Net spin moment per atom and density of states near the Fermi level in films with (11-20) faces

The net spin moment per atom and density of states near the Fermi level shown here were calculated for 11 films with (11-20) faces with VASP 6.6.1 at the PBE level.

| crystal | crystal structure | film | net moment per atom (μB) | DOS within 0.2 eV of the Fermi level (states/eV per atom) |
|---|---|---|---|---|
| Fe3Co2Ni(11-20) | P-3m1 | 8.0 Å | 2.122 | 0.9 |
| Fe5Ni(11-20) | R-3m | 7.8 Å | 2.339 | 1.1 |
| MnCuSe2(11-20) | R-3m | 7.4 Å | 1.000 | 0.3 |
| MnCoGe(11-20) | P6_3/mmc | 6.1 Å | 1.262 | 0.9 |
| AlCo(11-20) | R-3m | 4.1 Å | 0.528 | 1.2 |
| TiMnSbAs(11-20) | P3m1 | 3.7 Å | 1.100 | 0.5 |
| FeNi2(11-20) | – | 8 Å, Fe at the surface | 1.456 | 1.3 |
| VMnN2(11-20) | R-3m | 4.3 Å | 0.840 | 0.6 |
| FeCo(11-20) | R-3m | 5.1 Å | 2.239 | 1.2 |
| MnNiGe(11-20) | P6_3/mmc | 4.1 Å | 1.229 | 0.8 |
| NiPt(11-20) | WC type | 6.8 Å | 0.583 | 1.5 |

No consistent trend connects the net spin moments per atom to the densities of states near the Fermi level in this set. NiPt(11-20) and MnCuSe2(11-20) mark the two ends of the range in density of states near the Fermi level, with 1.5 states/eV per atom and 0.3 states/eV per atom.